For 15 crystals that contain iron, the density, net spin moment per atom and volume per atom given here come from PBEsol calculations run in the unnamed plane-wave code.

| crystal | structure | density (g/cm³) | net moment per atom (μB) | volume per atom (Å³) |
|---|---|---|---|---|
| Fe5Co4Pt | P4/mmm | 10.3 | 2.1 | 11.49 |
| LaTbFe3Co | R3m | 9.5 | 2.0 | 15.30 |
| FeO | rock salt | 6.2 | 2.0 | 9.57 |
| Mn2Fe2Co | I4mm | 8.5 | 1.9 | 10.91 |
| FeCo5 | P-6m2 | 9.3 | 1.7 | 10.48 |
| FeCoNiPt | Pmmm | 12.8 | 1.4 | 11.93 |
| Fe3Co2Ni7 | P2/m | 9.1 | 1.3 | 10.58 |
| Ba2GaFe3O8 | P3 | 4.7 | 1.1 | 16.00 |
| GaFe2Si | P-6m2 | 6.5 | 0.7 | 13.35 |
| Fe2RuSn3 | Imma | 8.8 | 0.6 | 17.98 |
| FeCo3Si2 | P3m1 | 7.7 | 0.6 | 10.38 |
| Cr2FeO4 | spinel | 5.3 | 0.3 | 10.10 |
| TiFeNiO5 | Amm2 | 4.9 | 0.0 | 10.25 |
| Fe2TeSe | C222 | 6.2 | 0.0 | 21.45 |
| KNaFeF4 | I4mm | 3.1 | 0.0 | 14.75 |

The density ranges from 3.1 g/cm³ for KNaFeF4 to 12.8 g/cm³ for FeCoNiPt. In general, the net spin moment per atom is larger where the density is higher. Compare Fe3Co2Ni7 with FeO: the density is 9.1 g/cm³ against 6.2 g/cm³, while the net spin moment per atom is 1.3 μB against 2.0 μB, so the net spin moment per atom of Fe3Co2Ni7 is smaller despite its higher density. Another counterexample comes from Fe2TeSe, whose density (6.2 g/cm³) is higher than that of Ba2GaFe3O8 (4.7 g/cm³). Its net spin moment per atom, however, is smaller, at 0.0 μB versus 1.1 μB for Ba2GaFe3O8. For the 7 crystals that contain cobalt, the mean density comes to 9.6 g/cm³, while the other crystals give 5.7 g/cm³.